### Calculated longitudinal speed of sound and maximum zone-centre phonon frequency without LO shift of crystals of four elements

Below are the longitudinal speed of sound and maximum zone-centre phonon frequency without LO shift of 8 crystals of four elements. The values are results of PET-OMAD-S+D3(BJ) calculations carried out with UPET 0.3.1.

| crystal | structure | longitudinal speed of sound (km/s) | max. phonon at Γ, no LO shift (cm⁻¹) |
|---|---|---|---|
| GaBiSO6 | P312 | 6.23 | 742 |
| Mg2Cd2TeS3 | R3m | 4.23 | 364 |
| MgBeHgS3 | P3m1 | 4.54 | 614 |
| AlGaIn2Sb4 | R3m | 3.75 | 319 |
| InAgW2O8 | P2 | 4.90 | 866 |
| Li2NbBiO6 | R3 | 4.90 | 714 |
| Al4Ga3As6N | R3m | 4.91 | 589 |
| NaInW2O8 | P2 | 4.95 | 904 |

With 6.23 km/s, GaBiSO6 has the highest longitudinal speed of sound in the table, while AlGaIn2Sb4 has the lowest, 3.75 km/s. A higher longitudinal speed of sound usually goes together with a higher maximum zone-centre phonon frequency without LO shift in this table.

One exception is Al4Ga3As6N. Its longitudinal speed of sound is higher than that of InAgW2O8 (4.91 km/s against 4.90 km/s), but its maximum zone-centre phonon frequency without LO shift, 589 cm⁻¹, is lower than that of InAgW2O8, 866 cm⁻¹. For the 4 crystals that contain oxygen, the mean longitudinal speed of sound is 5.25 km/s. The rest have a mean of 4.36 km/s.